The table below covers 13 crystals of space group P6_3/mmc. Its columns give the density, maximum atomic spin moment and formation energy. None of these values was measured. They come from PBE calculations in the unnamed plane-wave code. Mean atomic mass comes straight from the chemical formula, not from the calculations.

```
crystal	density (g/cm³)	max. spin moment of an atom (μB)	mean atomic mass (u)	formation energy (eV/atom)
Pr2Co2I	7.12	2.22	105.3	-0.64
Pr2Ni2I	6.81	2.28	105.2	-0.74
LiErTa	9.34	2.56	118.4	0.46
Ba3NaRu2O9	5.84	1.13	52.1	-1.88
SrVS3	3.71	0.76	46.9	-1.29
TaCo2	13.04	0.71	99.6	-0.22
VPbS3	5.71	0.53	70.9	-0.56
BaVS3	4.23	0.78	56.9	-1.40
CsCoCl3	3.51	2.48	59.6	-1.23
RbNiCl3	3.18	1.48	50.1	-1.23
Ba3LaRu2O9	6.36	0.74	59.8	-2.19
KBa3Ru2O9	5.18	1.09	53.1	-1.83
Co3Mo	9.83	0.40	68.2	-0.06
```

Knowing the maximum atomic spin moment of a crystal in this table does not tell you much about its density. The 3 crystals that contain sulfur have a mean maximum atomic spin moment of 0.69 μB. For the others the mean is 1.51 μB. LiErTa has the largest maximum atomic spin moment in the table, at 2.56 μB. Co3Mo has the smallest maximum atomic spin moment, at 0.40 μB.